This table covers 8 crystals that contain gallium. For each one it gives the density and maximum zone-centre phonon frequency without LO shift. We calculated these with rev-vdW-DF2, using VASP 6.6.1.

```json
[
  {"crystal": "AlGaSbP", "structure": "Pmm2", "density (g/cm³)": 4.17, "max. phonon at Γ, no LO shift (cm⁻¹)": 388},
  {"crystal": "Ga2TeS", "structure": "R3m", "density (g/cm³)": 4.73, "max. phonon at Γ, no LO shift (cm⁻¹)": 295},
  {"crystal": "GaSe", "structure": "C2/m", "density (g/cm³)": 4.96, "max. phonon at Γ, no LO shift (cm⁻¹)": 290},
  {"crystal": "GaN", "structure": "P-6m2", "density (g/cm³)": 5.10, "max. phonon at Γ, no LO shift (cm⁻¹)": 710},
  {"crystal": "BaGa2", "structure": "P6/mmm", "density (g/cm³)": 5.37, "max. phonon at Γ, no LO shift (cm⁻¹)": 193},
  {"crystal": "Ga4As", "structure": "P-43m", "density (g/cm³)": 5.32, "max. phonon at Γ, no LO shift (cm⁻¹)": 239},
  {"crystal": "GaSb", "structure": "zinc blende", "density (g/cm³)": 5.41, "max. phonon at Γ, no LO shift (cm⁻¹)": 213},
  {"crystal": "GaIn3Te2Se2", "structure": "P3m1", "density (g/cm³)": 5.40, "max. phonon at Γ, no LO shift (cm⁻¹)": 233}
]
```

In most cases, a higher density goes with a lower maximum zone-centre phonon frequency without LO shift. There may be exceptions. GaN does not fit the trend when compared with Ga2TeS. It has the higher density of the two (5.10 g/cm³ and 4.73 g/cm³). However, its maximum zone-centre phonon frequency without LO shift is higher (710 cm⁻¹ and 295 cm⁻¹). The density is highest for GaSb, at 5.41 g/cm³. It is lowest for AlGaSbP, at 4.17 g/cm³.